Band gaps in crystals of space group P2_1/m that contain oxygen

Here we collect the band gaps of 8 crystals of space group P2_1/m that contain oxygen. The values come from calculations with PBEsol, run in Quantum ESPRESSO. The formula alone gives the mean atomic mass. No calculation is needed for it.

| crystal | band gap (eV) | mean atomic mass (u) |
|---|---|---|
| Rb2AgSbO4 | 1.08 | 58.1 |
| KIO3 | 3.02 | 42.8 |
| LaHO2 | 3.82 | 43.0 |
| LaYO3 | 3.95 | 55.2 |
| KBrO3 | 4.24 | 33.4 |
| NaClO3 | 5.06 | 21.3 |
| Na2H3CO4F | 5.08 | 13.1 |
| KClO3 | 5.38 | 24.5 |

In this table, the band gap of KClO3 is the largest, at 5.38 eV. That of Rb2AgSbO4 is the smallest, at 1.08 eV. Crystals with a larger band gap mostly have a lower mean atomic mass. LaYO3 and KIO3 go against this trend. LaYO3 has the larger band gap of the two, 3.95 eV against 3.02 eV. Yet its mean atomic mass is higher: 55.2 u against 42.8 u.